Band gap and effective hole mass of crystals that contain aluminium

Collected here are 7 crystals that contain aluminium together with their band gap and effective hole mass, as calculated in GPAW 26.7.0 with PBE. The calculations use crystal structures that had already been relaxed with another method, LDA. The mean atomic mass needs no calculation of the crystal, since it follows from the formula alone.

| crystal | mean atomic mass (u) | band gap (eV) | hole mass (mₑ) |
|---|---|---|---|
| GaAlSb2 (F-43m) | 85.06 | 0.45 | 0.1 |
| Al4Sb2AsP (Ama2) | 57.17 | 0.92 | 0.2 |
| Al4AsP3 (Amm2) | 34.47 | 1.30 | 0.3 |
| AlGa2N3 (P3m1) | 34.74 | 2.61 | 0.5 |
| ScAlO3 (cubic perovskite) | 23.99 | 1.48 | 0.6 |
| AlInS3 (P6_3/mmc) | 47.60 | 1.27 | 0.8 |
| LaLuAl2O6 (R32) | 46.38 | 5.00 | 0.9 |

Among these crystals, GaAlSb2 has the smallest band gap, 0.45 eV, and LaLuAl2O6 the largest, 5.00 eV. The effective hole mass and the band gap largely go together: a larger effective hole mass usually comes with a larger band gap. AlInS3 and AlGa2N3 provide a counterexample. The effective hole mass of AlInS3 is larger (0.8 mₑ against 0.5 mₑ), but the band gap of AlInS3 is smaller (1.27 eV against 2.61 eV).

The band gaps here come from PBE, which usually places them below the measured ones.